Minimum direct gaps of crystals that contain tellurium

Using PBE0 in VASP, we calculated the minimum direct gaps of 10 crystals that contain tellurium, and the results are listed below. Structure relaxation was done separately, with r2SCAN, ahead of the calculations reported here. The mean atomic mass is not a calculated result. It follows directly from the formula.

```
crystal	structure	mean atomic mass (u)	minimum direct gap (eV)
Ge8Te3Se2S3	C2/m	76.12	0.93
Tl4PbTe3	I4/mcm	175.94	1.07
Y4Sb2Te3	P-43m	109.10	1.14
Ga2SnTe	I-42d	96.44	1.15
Cd2TeSe	I-42d	107.85	2.00
K4PbTe3	I4/mcm	93.30	2.21
Mg3Cd3Te4S2	Pm	82.06	2.38
GaInTeS2	Imm2	75.25	3.44
Mg5Te2Se2S	Imm2	56.67	3.55
Ca2TeSe	P-6m2	71.68	3.86
```

A larger minimum direct gap mostly comes with a lower mean atomic mass in this table, though not in every case. Exceptions exist. Take Cd2TeSe: its minimum direct gap, 2.00 eV, is larger than that of Ge8Te3Se2S3, 0.93 eV. Yet its mean atomic mass, 107.85 u, is higher than that of Ge8Te3Se2S3, 76.12 u. For minimum direct gap, the extremes are Ca2TeSe (3.86 eV), with the largest value, and Ge8Te3Se2S3 (0.93 eV), with the smallest value.